SCAN calculations in VASP give the density of states near the Fermi level and maximum atomic spin moment of the 11 point defects in crystals that contain cobalt listed here. These calculations use structures previously relaxed with PBEsol.

<table>
<tr><th>crystal</th><th>crystal structure</th><th>defect</th><th>DOS within 0.4 eV of the Fermi level (states/eV per atom)</th><th>max. spin moment of an atom (μB)</th></tr>
<tr><td>Al2CoAg</td><td>P4/mmm</td><td>25% Ni, −3% biaxial strain in the (001) plane</td><td>0.275</td><td>0.75</td></tr>
<tr><td>TiCo2Sn</td><td>Heusler</td><td>Zn-doped, cell of 32 atoms</td><td>0.224</td><td>1.30</td></tr>
<tr><td>TaNbCo4</td><td>F-43m</td><td>Hf-doped, cell of 24 atoms</td><td>0.921</td><td>1.37</td></tr>
<tr><td>CoCu</td><td>R-3m</td><td>25% Al</td><td>0.387</td><td>1.50</td></tr>
<tr><td>Co</td><td>hcp</td><td>6.25% Ag, −1.2% biaxial strain in the (0001) plane</td><td>0.790</td><td>1.79</td></tr>
<tr><td>VCoSb</td><td>half-Heusler</td><td>W-doped, cell of 24 atoms</td><td>0.787</td><td>1.81</td></tr>
<tr><td>Co2Pd</td><td>I4/mmm</td><td>20% Cu</td><td>0.737</td><td>1.93</td></tr>
<tr><td>Co2Pt</td><td>CdI2 type</td><td>25% Cu</td><td>0.833</td><td>1.94</td></tr>
<tr><td>CoNiCu</td><td>I4mm</td><td>Ni-on-Co antisite, cell of 27 atoms</td><td>0.817</td><td>1.96</td></tr>
<tr><td>Fe5Co2Ni3</td><td>P2/m</td><td>20% Pt</td><td>0.742</td><td>2.97</td></tr>
<tr><td>FeCo2Ge</td><td>Heusler</td><td>Co-on-Ge antisite, cell of 32 atoms</td><td>0.268</td><td>3.05</td></tr>
</table>

In this table, density of states near the Fermi level and maximum atomic spin moment show no clear relation. The maximum atomic spin moment is largest for the Co-on-Ge antisite in FeCo2Ge and smallest for Al2CoAg with 25% Ni, at 3.05 μB and 0.75 μB. Similar density of states near the Fermi level does not mean similar maximum atomic spin moment: Co2Pd with 20% Cu and Fe5Co2Ni3 with 20% Pt have 0.737 states/eV per atom and 0.742 states/eV per atom, but 1.93 μB and 2.97 μB.